VASP calculations with HSE03 gave the minimum direct gaps of the 13 crystals that contain tungsten in the table. All crystal structures had been relaxed with PBE+D3(BJ) before these calculations. The mean atomic mass is not a calculated result but follows from the formula.

```
crystal	mean atomic mass (u)	minimum direct gap (eV)
WS2 (P6_3/mmc)	82.7	2.21
WMoS4 (Pm)	68.0	1.96
W2Mo2SeS7 (P3m1)	71.9	1.93
WMoS4 (P-6m2)	68.0	1.90
WTeS (P-3m1)	114.5	1.88
W3MoSe2S6 (Cm)	83.1	1.87
W3MoS8 (P-6m2)	75.3	1.80
WMoSe2S2 (Cm)	83.6	1.74
W2SeS3 (Pmn2_1)	90.5	1.73
WMoSe4 (P-6m2)	99.3	1.65
WMoTeSe3 (P3m1)	107.4	1.65
W2Mo2Se5S3 (P3m1)	87.6	1.25
WSe3 (P4/ncc)	105.2	0.64
```

In this table, a higher mean atomic mass usually comes with a smaller minimum direct gap. The tendency fails for WTeS compared with W2Mo2Se5S3. Its mean atomic mass is higher (114.5 u against 87.6 u), but its minimum direct gap is larger (1.88 eV against 1.25 eV).

The 10 crystals that contain sulfur have a mean minimum direct gap of 1.83 eV, the others one of 1.31 eV. The minimum direct gap ranges from 0.64 eV for WSe3 to 2.21 eV for WS2.